For 19 films that contain nickel, the net spin moment per atom, work function, surface energy and density of states near the Fermi level were calculated with PBE, using VASP, and are collected in the following table.

```
crystal          crystal structure    film  net moment per atom (μB)  work function (eV)  surface energy (J/m²)  DOS within 0.2 eV of the Fermi level (states/eV per atom)
SrCoNiAs2(100)               I-4m2   6.0 Å                     0.000               3.810                    0.9                                                       0.52
CoNiSi2(110)                  Pmm2   6.6 Å                     0.008               4.813                    1.3                                                       0.65
NiAu2Pd(110)                P4/mmm   6.2 Å                     0.197               5.164                    1.3                                                       1.28
NiAu(110)                   P4/mmm   6.3 Å                     0.259               5.125                    1.3                                                       1.42
MnFeNiPd(100)                 Ama2   8.6 Å                     1.982               4.495                    1.5                                                       0.80
Ni5Ag2(100)                   C2/m  10.2 Å                     0.425               4.695                    1.6                                                       1.34
ZnAl3FeNi3(110)               P4mm  10.3 Å                     0.121               4.725                    1.7                                                       0.66
NiCu3Pt2(10-10)              P-3m1   4.7 Å                     0.078               5.175                    1.7                                                       1.01
Al2CoNi(100)                I4/mmm   8.1 Å                     0.028               4.817                    1.7                                                       0.59
CoNiPd(11-20)                 P3m1   5.3 Å                     0.980               4.525                    1.8                                                       1.25
NiPt(11-20)                WC type   8.2 Å                     0.609               5.016                    1.9                                                       1.51
NiCu(11-20)                   R-3m   7.5 Å                     0.202               4.413                    1.9                                                       1.01
CoNiPt(11-20)                 P3m1   6.6 Å                     1.022               4.736                    2.0                                                       1.21
FeNi2Pt(11-20)               P-6m2   3.9 Å                     1.214               4.711                    2.0                                                       1.10
Ni2H(11-20)                   R-3m   5.1 Å                     0.262               4.575                    2.0                                                       1.49
FeNi2(001)                  I4/mmm  10.6 Å                     1.318               4.514                    2.1                                                       0.91
Co3NiCu(010)                  Imm2   3.5 Å                     1.244               4.690                    2.1                                                       1.34
FeNi4(100)                    C2/m   7.2 Å                     1.068               4.765                    2.3                                                       1.44
Fe2Ni(001)                  I4/mmm  16.6 Å                     1.962               4.601                    2.5                                                       0.89
```

The surface energy and the net spin moment per atom broadly rise together: the crystals with a higher surface energy mostly have a larger net spin moment per atom. Against this tendency, Ni2H(11-20) has a higher surface energy than MnFeNiPd(100) (2.0 J/m² against 1.5 J/m²) and still a smaller net spin moment per atom (0.262 μB against 1.982 μB). Likewise, Al2CoNi(100) does not follow the tendency when set beside NiAu(110). At 1.7 J/m², its surface energy is higher than the 1.3 J/m² of NiAu(110), while its net spin moment per atom (0.028 μB) is smaller than that of NiAu(110) (0.259 μB). Averaged over the 6 crystals that contain iron, the net spin moment per atom comes to 1.278 μB. The other crystals give a mean of 0.409 μB.